This table lists the distance to the site's neighbours, change in volume per atom and gap between filled and empty levels of 7 point defects in crystals that contain oxygen, calculated with GAM in VASP.

```
crystal    crystal structure                      defect  mean distance to neighbours (Å)  change in volume (%)  gap between filled and empty levels (eV)
LaVO4                 P2_1/c  Hf-doped, cell of 24 atoms                            1.980                  3.07                                     0.381
SrTiO3                I4/mcm  Te-doped, cell of 40 atoms                            2.117                  2.85                                     0.305
Ba3Nb2O8                R-3m  Hf-doped, cell of 26 atoms                            1.940                  1.33                                     0.000
MgO                rock salt  Cr-doped, cell of 54 atoms                            2.185                  0.77                                     0.414
LaTaO4                Cmc2_1  Nb-doped, cell of 24 atoms                            2.017                  0.07                                     3.236
TiSi2GeO8                 Pm  Al-doped, cell of 48 atoms                            1.909                 -0.31                                     0.000
LiNbO3                   R3c  Cr-doped, cell of 40 atoms                            1.996                 -0.77                                     0.040
```

A larger gap between filled and empty levels goes, for most of the crystals, with a larger distance to the site's neighbours. One case that departs from this is Hf-doped LaVO4, whose gap between filled and empty levels of 0.381 eV exceeds the 0.305 eV of Te-doped SrTiO3, while its distance to the site's neighbours of 1.980 Å is smaller than the 2.117 Å of Te-doped SrTiO3.